## Results for crystals that contain aluminium: band gaps

For 11 crystals that contain aluminium, the band gaps were calculated with B3LYP, using VASP 6.6.1, and are collected in the table. All structures had previously been relaxed using PBEsol. The mean atomic mass was obtained from the formula, not from the calculations.

| crystal | structure | mean atomic mass (u) | band gap (eV) |
|---|---|---|---|
| AlGaIn4As6 | Cm | 83.8 | 1.21 |
| AlIn2Sb3 | P3m1 | 103.7 | 1.30 |
| Al3GaInSb5 | Pm | 87.4 | 1.43 |
| Sc2Al2GaSb5 | Imm2 | 82.2 | 1.82 |
| Al2SbAs | P-4m2 | 62.7 | 1.97 |
| AlIn3P4 | P3m1 | 61.9 | 2.31 |
| GaAlAs2 | P-4m2 | 61.6 | 2.32 |
| Al2AsP | P-4m2 | 40.0 | 2.62 |
| VAlO4 | I4_1/a | 23.7 | 3.59 |
| AlGaO3 | R3c | 28.9 | 6.13 |
| ScAlO3 | R3c | 24.0 | 6.89 |

In general, the mean atomic mass is lower where the band gap is larger. One exception is given by AlIn2Sb3 and AlGaIn4As6, with values of band gap of 1.30 eV and 1.21 eV and values of mean atomic mass of 103.7 u and 83.8 u. Here the crystal with the larger band gap, AlIn2Sb3, has the higher mean atomic mass. ScAlO3 shows the largest band gap of the table and AlGaIn4As6 the smallest.